### The distance to the site's neighbours and density of states near the Fermi level of point defects in crystals that contain vanadium

The table below collects the distance to the site's neighbours and density of states near the Fermi level of 7 point defects in crystals that contain vanadium, all of which were calculated with r2SCAN in the unnamed plane-wave code.

\begin{tabular}{lrrrr}
\hline
crystal & crystal structure & defect & mean distance to neighbours (Å) & DOS within 0.4 eV of the Fermi level (states/eV per atom) \\
\hline
TiV3Al2C2 & P3m1 & Ga-doped, cell of 32 atoms & 2.821 & 0.5 \\
V3Pd & Pm-3n & 16.7\% Mo & 2.802 & 1.2 \\
VPt3 & I4/mmm & 3.7\% Au & 2.783 & 0.8 \\
TiVSiGe & Pmm2 & 12.5\% In & 2.822 & 0.6 \\
VSi2 & P6\_422 & Bi-doped, cell of 27 atoms & 2.711 & 0.4 \\
Ta2V3Mn & R-3m & 12.5\% Ti & 2.936 & 0.5 \\
Ti3VSi2Ge2 & Pmmm & In-doped, cell of 32 atoms & 2.821 & 0.6 \\
\hline
\end{tabular}

In this table, the density of states near the Fermi level and the distance to the site's neighbours do not appear to be related in any clear way. Within this set, V3Pd with 16.7% Mo has the highest density of states near the Fermi level, at 1.2 states/eV per atom, whereas Bi-doped VSi2 has the lowest density of states near the Fermi level, at 0.4 states/eV per atom.